### Crystals that contain sulfur compared by volume per atom, density of states near the Fermi level and density

Values for volume per atom, density of states near the Fermi level and density of 9 crystals that contain sulfur come from PBE+D4 calculations run in CP2K 2026.2. Only the mean atomic mass is not a calculated value. It follows from the formula.

```
crystal          volume per atom (Å³)  DOS within 0.2 eV of the Fermi level (states/eV per atom)  mean atomic mass (u)  density (g/cm³)
KAlTeS (Pmm2)                  31.711                                                      0.061                    56              3.0
NaAlCuS3 (Imm2)                17.674                                                      0.326                    35              3.3
GaS (P6_3/mmc)                 21.252                                                      0.370                    51              4.0
BiS3 (R3m)                     24.142                                                      0.547                    76              5.2
LaS (rock salt)                24.884                                                      0.481                    85              5.7
GaS (NiAs type)                17.747                                                      0.298                    51              4.8
NaGaCuS3 (Imm2)                18.091                                                      0.390                    42              3.9
GaS (rock salt)                17.550                                                      0.412                    51              4.8
LiGaSeS (P3m1)                 21.112                                                      0.186                    47              3.7
```

A higher density of states near the Fermi level usually goes with a higher density. NaGaCuS3 and GaS (NiAs type) go against this: NaGaCuS3 has the higher density of states near the Fermi level (0.390 states/eV per atom vs 0.298 states/eV per atom), yet its density is lower (3.9 g/cm³ vs 4.8 g/cm³). Some of these crystals exist only on paper, and calculations of this kind can't show which of them can be made.